**Density of states near the Fermi level and degree of spin polarisation near the Fermi level of crystals of four elements**

Density of states near the Fermi level and degree of spin polarisation near the Fermi level were calculated for 14 crystals of four elements with PBEsol in VASP 6.6.1 and are collected below.

```
crystal      structure  DOS within 0.2 eV of the Fermi level (states/eV per atom)  degree of spin polarisation (%)
SrCaCr2O5         Pmmm                                                      0.655                            87.34
Ba2CuMoSe6        I4/m                                                      0.459                            81.72
CdFePb2O4         Pmmm                                                      0.293                            66.24
Fe2CoNi2Pd3       Amm2                                                      0.695                            57.92
YScTi2O6         P-3m1                                                      0.466                            55.13
V2CoNiSi2          R3m                                                      0.947                            53.61
Fe2Ni2PdPt3       Pmm2                                                      0.919                            52.56
Ti4FeCoIr2        R-3m                                                      0.656                            44.11
AlFe4Pd2Bi         R3m                                                      0.696                            43.03
Fe2CoNiB2           Cm                                                      0.942                            42.40
SrMnPbBi        I4/mmm                                                      0.894                            22.01
CaMnFeBi2        I-4m2                                                      0.759                            18.59
Ti3CrMoN5         I4mm                                                      0.431                             6.46
Mn3Ru3AsP2         P-6                                                      0.645                             6.06
```

Density of states near the Fermi level versus degree of spin polarisation near the Fermi level: no discernible pattern. Of all entries, SrCaCr2O5 has the highest degree of spin polarisation near the Fermi level and Mn3Ru3AsP2 the lowest (87.34 % and 6.06 %).